# Table of lattice parameter a and density for crystals with the cubic perovskite structure

The table below lists the lattice parameter a and density of 16 crystals with the cubic perovskite structure, calculated with PBEsol in the unnamed plane-wave code.

| crystal | a (Å) | density (g/cm³) |
|---|---|---|
| TaAgO3 | 3.951 | 9.1 |
| CaTiSe3 | 4.920 | 4.5 |
| SrCoO3 | 3.769 | 6.0 |
| MnCdO3 | 3.717 | 7.0 |
| KCoF3 | 4.031 | 3.9 |
| CsPbCl3 | 5.619 | 4.2 |
| SrZrO3 | 4.130 | 5.3 |
| NaNbO3 | 3.944 | 4.4 |
| SrNbO3 | 4.018 | 5.8 |
| NaWO3 | 3.875 | 7.3 |
| SrSnSe3 | 5.240 | 5.1 |
| NaCoBr3 | 4.969 | 4.3 |
| CsPbI3 | 6.247 | 4.9 |
| BaMnO3 | 3.881 | 6.8 |
| VPbO3 | 3.845 | 8.9 |
| SrCrO3 | 3.789 | 5.7 |

The lattice parameter a ranges from 3.717 Å for MnCdO3 to 6.247 Å for CsPbI3. Crystals with a higher density tend to have a smaller lattice parameter a. Not every pair fits. Take TaAgO3 (density 9.1 g/cm³, lattice parameter a 3.951 Å) and SrCoO3 (density 6.0 g/cm³, lattice parameter a 3.769 Å): TaAgO3 has the higher density, yet its lattice parameter a is larger. Likewise, CsPbI3 has a higher density than KCoF3 (4.9 g/cm³ and 3.9 g/cm³), although the lattice parameter a of CsPbI3, 6.247 Å, is larger than the 4.031 Å found for KCoF3. If you split the table into the 10 crystals that contain oxygen and the rest, the mean lattice parameter a is 3.892 Å for the first group and 5.171 Å for the second.